We report here the substitution energy, change in volume per atom and distance to the site's neighbours of 10 scandium-doped crystals. Each value comes from a MACE-MPA-0 calculation run in MACE.

| crystal | crystal structure | defect | substitution energy (eV) | change in volume (%) | mean distance to neighbours (Å) |
|---|---|---|---|---|---|
| Li | hcp | Sc-doped, cell of 72 atoms | 0.9 | 0.276 | 3.1088 |
| NaYF4 | R-3m | Sc-doped, cell of 24 atoms | 0.9 | -3.391 | 2.2095 |
| TaNbC2 | P-6m2 | Sc-doped, cell of 36 atoms | 0.5 | 0.561 | 2.3397 |
| YC2 | I4/mmm | Sc-doped, cell of 24 atoms | 0.4 | -2.299 | 2.5588 |
| Zr2Si | I4/mcm | Sc-doped, cell of 24 atoms | 0.4 | 0.018 | 3.2115 |
| TiAl6W | P4/mmm | Sc-doped, cell of 32 atoms | 0.4 | 1.217 | 2.8137 |
| Al5GaN6 | P3m1 | Sc-doped, cell of 48 atoms | 0.2 | 1.419 | 2.0463 |
| HfAl3 | I4/mmm | Sc-doped, cell of 40 atoms | -0.2 | 0.179 | 2.8902 |
| Ba2LaNbO6 | C2/m | Sc-doped, cell of 40 atoms | -0.4 | -2.497 | 2.1896 |
| InP | zinc blende | Sc-doped, cell of 32 atoms | -1.3 | -0.079 | 2.5806 |

The largest change in volume per atom in the table belongs to Sc-doped Al5GaN6, at 1.419 %, and the smallest to Sc-doped NaYF4, at -3.391 %. Comparing the change in volume per atom with the distance to the site's neighbours across the table reveals no consistent pattern. Crystals that contain aluminium, of which there are 3, show a mean change in volume per atom of 0.938 %, while the other crystals average -1.059 %.

Defect energies here refer to neutral defects and to exchange of atoms with the pure elements.